Distance to the site's neighbours and density of states near the Fermi level for point defects in crystals that contain iridium

I ran LDA calculations in the unnamed plane-wave code for 9 point defects in crystals that contain iridium, and the table gives the resulting distance to the site's neighbours and density of states near the Fermi level.

| crystal | crystal structure | defect | mean distance to neighbours (Å) | DOS within 0.4 eV of the Fermi level (states/eV per atom) |
|---|---|---|---|---|
| IrRu3O8 | P2/m | 6.25% N | 1.90 | 0.57 |
| Ba2IrO4 | I4/mmm | P-doped, cell of 35 atoms | 2.21 | 0.49 |
| CoPdIr2Si8 | Cmmm | Fe-doped, cell of 24 atoms | 2.30 | 0.33 |
| Ti3IrSi4 | Pm | Fe-doped, cell of 32 atoms | 2.42 | 0.56 |
| CeIr2Si2 | P4/nmm | Ge-doped, cell of 30 atoms | 2.46 | 1.17 |
| YIr2Si2 | I4/mmm | Sn-doped, cell of 25 atoms | 2.57 | 0.33 |
| Cr3Fe3Ir2 | P-6m2 | Pt-doped, cell of 24 atoms | 2.57 | 1.01 |
| Al6CuIrMo | I4mm | Au-doped, cell of 36 atoms | 2.58 | 0.45 |
| BaGa6Ir | P4/mmm | K-doped, cell of 32 atoms | 3.38 | 0.39 |

In this set of crystals, the distance to the site's neighbours and the density of states near the Fermi level do not appear to be related in any clear way.